Below are density and mean nearest-neighbour distance of 9 crystals that contain silicon. None of the values is measured. They were computed in MACE 0.3.16 with MACE-MPA-0. Unlike the other columns, the mean atomic mass is taken from the formula. These are calculated crystals. Some have not been made and exist only on paper. The calculations do not show which can be.

| crystal | structure | density (g/cm³) | mean atomic mass (u) | mean nearest-neighbour distance (Å) |
|---|---|---|---|---|
| BaSi2 | P4_132 | 4.23 | 64.50 | 2.76 |
| MoSi2 | Fddd | 6.24 | 50.71 | 2.54 |
| Pt2Si | Pnma | 15.42 | 139.41 | 2.41 |
| Ni4Pd4Si5Ge3 | Pm | 7.54 | 63.67 | 2.37 |
| VNi3Si4 | Pm | 5.63 | 42.42 | 2.34 |
| Ni8Si3Ge | Imm2 | 7.73 | 52.20 | 2.33 |
| Si3GeP4SeO | P1 | 3.07 | 37.58 | 2.10 |
| TiSi2SnO8 | P3m1 | 2.22 | 29.23 | 1.67 |
| TiSiO4 | P6_3mc | 1.86 | 23.32 | 1.66 |

BaSi2 has the largest mean nearest-neighbour distance in the table: 2.76 Å. TiSiO4 has the smallest: 1.66 Å. The mean nearest-neighbour distance and the mean atomic mass tend to rise together. Crystals with a larger mean nearest-neighbour distance mostly have a higher mean atomic mass. MoSi2 goes against this trend. Its mean nearest-neighbour distance is larger than that of Ni4Pd4Si5Ge3, 2.54 Å against 2.37 Å. Yet its mean atomic mass is lower, 50.71 u against 63.67 u. Pt2Si and Ni4Pd4Si5Ge3 have nearly the same mean nearest-neighbour distance: 2.41 Å and 2.37 Å. Their mean atomic masses differ clearly: 139.41 u and 63.67 u.